The table lists the mean nearest-neighbour distance, band gap and electron affinity of 12 films with (010) faces. All values were calculated with PBEsol in GPAW.

| crystal | crystal structure | film | mean nearest-neighbour distance (Å) | band gap (eV) | electron affinity (eV) |
|---|---|---|---|---|---|
| Na2CdCl4(010) | Pbam | 5.9 Å | 2.598 | 3.99 | 2.997 |
| Zn5Te4Se(010) | Cm | 8.5 Å | 2.513 | 1.84 | 3.429 |
| In2IBr(010) | Amm2 | 4.6 Å | 3.010 | 1.82 | 3.449 |
| TlSn2SbO6(010) | Amm2 | 8.6 Å | 2.044 | 1.60 | 3.679 |
| Al2InSbAs2(010) | Imm2 | 4.2 Å | 2.491 | 0.97 | 3.789 |
| Ge3SnTe4(010) | Cm | 4.2 Å | 2.786 | 0.38 | 4.024 |
| Cd5HgTe3Se3(010) | Cm | 6.7 Å | 2.638 | 1.23 | 4.095 |
| AgBi2S3Cl(010) | P2_1/m | 9.9 Å | 2.551 | 1.12 | 4.108 |
| SiGeAs2O(010) | Cc | 6.3 Å | 1.998 | 0.86 | 4.248 |
| Al4AsP3(010) | Cm | 7.8 Å | 2.352 | 1.22 | 4.460 |
| BaTiAg2Se4(010) | I222 | 11.2 Å | 2.539 | 0.68 | 4.788 |
| Si2Ge2F(010) | – | 13 Å, H-capped, F at the surface | 2.097 | 0.24 | 6.417 |

- In most pairs of crystals, the one with the larger band gap had the smaller electron affinity.
- An example that did not follow was Al4AsP3(010) against Ge3SnTe4(010). The band gap was 1.22 eV for Al4AsP3(010) and 0.38 eV for Ge3SnTe4(010), yet the electron affinity of Al4AsP3(010) (4.460 eV) was larger than that of Ge3SnTe4(010) (4.024 eV).
- The mean electron affinity was 4.896 eV for the 3 crystals that contain germanium and 3.866 eV for the rest.